**Table of formation energy and volume per atom for crystals that contain barium**

For 10 crystals that contain barium, the formation energy and volume per atom were calculated with PBEsol in VASP. The results are listed in the table below. The mean atomic mass follows from the formula of each crystal and therefore does not depend on the calculations.

| crystal | mean atomic mass (u) | formation energy (eV/atom) | volume per atom (Å³) |
|---|---|---|---|
| Ba2PbSb2 (Cmc2_1) | 145 | −0.77 | 38.252 |
| BaHfSb2 (I4/mmm) | 140 | −0.63 | 30.902 |
| BaZnAsI (Pmm2) | 101 | −0.76 | 37.727 |
| Ba5Ta2Nb2O15 (P-3m1) | 61 | −3.08 | 14.236 |
| Ba4ClF7 (Pm) | 60 | −3.68 | 20.032 |
| BaScNbPbO6 (R3) | 58 | −2.83 | 13.553 |
| Ba2Sr2Zr2SnPbO12 (P-4m2) | 58 | −2.73 | 14.435 |
| Ba2LiGaO4 (P4/mmm) | 52 | −2.22 | 15.569 |
| Ba2SrTi3O9 (Cm) | 43 | −3.24 | 12.499 |
| BaLi3 (Fm-3m) | 40 | 0.12 | 32.740 |

No crystal in the table exceeds the volume per atom of Ba2PbSb2, which is 38.252 Å³, and none falls below that of Ba2SrTi3O9, which is 12.499 Å³. In most of the table, where the volume per atom is larger, the formation energy is higher as well.

Ba4ClF7 and BaScNbPbO6 run against this tendency. Although the volume per atom of Ba4ClF7 is larger, 20.032 Å³ as against 13.553 Å³, its formation energy (−3.68 eV/atom) is lower than that of BaScNbPbO6 (−2.83 eV/atom). Among the 5 crystals that contain oxygen, the volume per atom averages 14.058 Å³, and among the others it averages 31.931 Å³.